Here we compare 19 crystals of three elements by their minimum direct gap and volume per atom. Every value comes from an r2SCAN calculation in VASP 6.6.1.

\begin{tabular}{lrr}
\hline
crystal & minimum direct gap (eV) & volume per atom (Å³) \\
\hline
AlB3N4 (Amm2) & 4.025 & 7.039 \\
ScAl5N6 (C2/m) & 3.767 & 8.803 \\
Si3Ge3N8 (P31c) & 4.193 & 11.329 \\
MgZnO2 (Pmc2\_1) & 2.654 & 11.824 \\
Ge4PbO9 (C2) & 4.461 & 12.789 \\
ScBiO3 (P3m1) & 1.925 & 13.295 \\
SrZrO3 (P4mm) & 4.228 & 14.345 \\
CaTiN2 (I-42d) & 3.050 & 14.365 \\
SrPbO3 (I4/mcm) & 0.382 & 14.855 \\
SnPbF4 (C222\_1) & 3.554 & 17.529 \\
NaLi2Sb (Heusler) & 2.446 & 19.670 \\
ZnCd3S4 (Pm) & 1.738 & 23.875 \\
SrCd2P2 (P-3m1) & 1.219 & 24.024 \\
Mg2PBr (P-6m2) & 1.294 & 24.309 \\
LaNbSe4 (C2/c) & 0.414 & 26.877 \\
MgCd7Se8 (P3m1) & 1.223 & 28.592 \\
Na2HgSe2 (I4/mmm) & 1.759 & 29.410 \\
Cs4HgP2 (R-3m) & 1.322 & 45.370 \\
Rb5Sr2Bi3 (I4/mmm) & 0.237 & 47.658 \\
\hline
\end{tabular}

Where the minimum direct gap is larger, the volume per atom tends to be smaller. The trend does not hold for Na2HgSe2 and SrPbO3. The minimum direct gap of Na2HgSe2 (1.759 eV) exceeds that of SrPbO3 (0.382 eV), while the volume per atom of Na2HgSe2 (29.410 Å³) is larger than the 14.855 Å³ of SrPbO3. Compare SnPbF4 with ScBiO3 and the rule fails again. The minimum direct gap is larger for SnPbF4, 3.554 eV rather than 1.925 eV. The volume per atom, however, is larger for SnPbF4: 17.529 Å³, where ScBiO3 has 13.295 Å³. Split the table in two: 4 crystals contain nitrogen and average a volume per atom of 10.384 Å³, and the remaining ones average 23.628 Å³.